Calculations with GFN1-xTB in tblite provided the elastic constant C12 and minimum optical phonon frequency of the 16 crystals that contain zirconium listed here. The mean atomic mass comes straight from the formula. It is not an output of the calculations.

\begin{tabular}{lrrrr}
\hline
crystal & structure & C12 (GPa) & mean atomic mass (u) & min. optical phonon at Γ (cm⁻¹) \\
\hline
ZrSi5N8 & I-4 & 183.9 & 24.55 & 108.66 \\
ZrSi4GeN8 & I-4 & 174.2 & 27.73 & 82.41 \\
ZrTi4N5 & R-3m & 165.3 & 35.27 & 98.08 \\
ZrSi5N8 & F-43m & 156.7 & 24.55 & 175.53 \\
ZrSi5C6 & P31m & 137.9 & 25.31 & 148.66 \\
ZrV3C4 & Pm-3m & 104.4 & 36.51 & 144.50 \\
ZrSi3C4 & P3m1 & 104.4 & 27.94 & 63.98 \\
ZrSi5N8 & R-3m & 98.6 & 24.55 & 154.46 \\
ZrSi4GeN8 & R3m & 97.7 & 27.73 & 157.25 \\
ZrSi3Ge3C & P3m1 & 69.4 & 50.67 & 34.57 \\
LiZr4CuS8 & F-43m & 59.4 & 49.42 & 66.23 \\
Zr2CuSe4 & spinel & 57.9 & 80.27 & 60.66 \\
ZrWSe3S & P3m1 & 46.9 & 90.67 & 18.07 \\
ZrWSe4 & P-6m2 & 44.7 & 98.49 & 16.95 \\
ZrW3Se5S3 & P3m1 & 42.6 & 94.48 & 13.95 \\
ZrW3Se8 & P-6m2 & 38.3 & 106.21 & 12.89 \\
\hline
\end{tabular}

Start with the extremes. ZrSi5N8 (I-4) has the highest elastic constant C12 in the table, at 183.9 GPa. ZrW3Se8 has the lowest, at 38.3 GPa. Now compare mean atomic mass and elastic constant C12. Crystals with a higher mean atomic mass mostly have a lower elastic constant C12. This is a tendency, not a strict rule. Not every pair follows the trend. For ZrTi4N5 the mean atomic mass is 35.27 u and the elastic constant C12 is 165.3 GPa. For ZrSi5N8 (R-3m) they are 24.55 u and 98.6 GPa. So ZrTi4N5 has the higher mean atomic mass, but its elastic constant C12 is higher. Take ZrSi4GeN8 (I-4) and ZrSi3C4. By mean atomic mass they are almost twins, at 27.73 u and 27.94 u. By elastic constant C12 they differ clearly, at 174.2 GPa and 104.4 GPa. Compare two groups. Group one: the 5 crystals that contain selenium, with a mean elastic constant C12 of 46.1 GPa. Group two: the rest, with 122.9 GPa.